This table covers 12 crystals that contain phosphorus. Their volumes per atom were calculated in UPET 0.3.1 at the PET-OMAD-S level. The mean atomic mass column is taken from the formulas rather than computed.

```
crystal        structure  volume per atom (Å³)  mean atomic mass (u)
AlIn2SbP2          I-4m2                26.215                 73.39
CdAsP         I2_12_12_1                23.177                 72.77
AlGa2In3AsP5          P1                23.095                 61.72
GaInP2                Cm                22.631                 61.62
AlGa6InP8             Pm                20.782                 50.50
Al2Ga3P5            Imm2                20.256                 41.80
ScInPN              P3m1                19.122                 51.19
In3B3AsP5           P3m1                18.126                 50.56
Ba3BPO7           P6_3mc                15.952                 47.15
B4BiAsP2            Pmm2                13.816                 48.64
CdAgPO4             Cmcm                12.377                 45.04
SrCa2P2O8           R-3m                11.687                 27.52
```

Crystals with a higher mean atomic mass tend to have a larger volume per atom as well. Compare B4BiAsP2 and Al2Ga3P5: B4BiAsP2 has the higher mean atomic mass, 48.64 u against 41.80 u, yet its volume per atom of 13.816 Å³ is smaller than the 20.256 Å³ found for Al2Ga3P5. Mean volume per atom: 13.339 Å³ for the 3 crystals that contain oxygen, 20.802 Å³ for the others.